Calculations with LDA in SIESTA 5.4.2 were made for 13 crystals that contain tellurium, and the Poisson's ratio, elastic constant C13 and elastic constant C12 obtained from them are listed below.

| crystal | Poisson's ratio | C13 (GPa) | C12 (GPa) |
|---|---|---|---|
| ZrTeSe (P3m1) | 0.218 | 15.76 | 20.41 |
| In4TeSe2S (R3m) | 0.292 | 21.13 | 23.29 |
| In4TeSeS2 (P3m1) | 0.280 | 22.09 | 26.36 |
| Mg5TeSe4 (I-4m2) | 0.356 | 43.81 | 30.86 |
| Cd3Te2Se (I-4m2) | 0.373 | 45.95 | 34.19 |
| PtMoTe4 (P-6m2) | 0.255 | 32.46 | 37.64 |
| Hg3Te2Se (I-4m2) | 0.385 | 50.41 | 37.68 |
| TlCuTe2 (I-42d) | 0.346 | 42.03 | 42.93 |
| GaAuTe2 (I-42d) | 0.360 | 52.84 | 55.24 |
| AlAuTe2 (I-42d) | 0.366 | 54.57 | 55.37 |
| Ni2TeSe (P4mm) | 0.282 | 41.36 | 58.40 |
| Zn6TeS5 (P31m) | 0.325 | 47.86 | 59.94 |
| PdTe (NiAs type) | 0.397 | 91.34 | 115.79 |

As a tendency, the elastic constant C12 increased along with the elastic constant C13 across the table. One exception was Hg3Te2Se: its elastic constant C13 was higher than that of Ni2TeSe (50.41 GPa against 41.36 GPa), yet its elastic constant C12, 37.68 GPa, was lower than the 58.40 GPa of Ni2TeSe. Splitting the table into the 7 crystals that contain selenium and the rest gave mean values of the elastic constant C12 of 33.03 GPa and 61.15 GPa, respectively.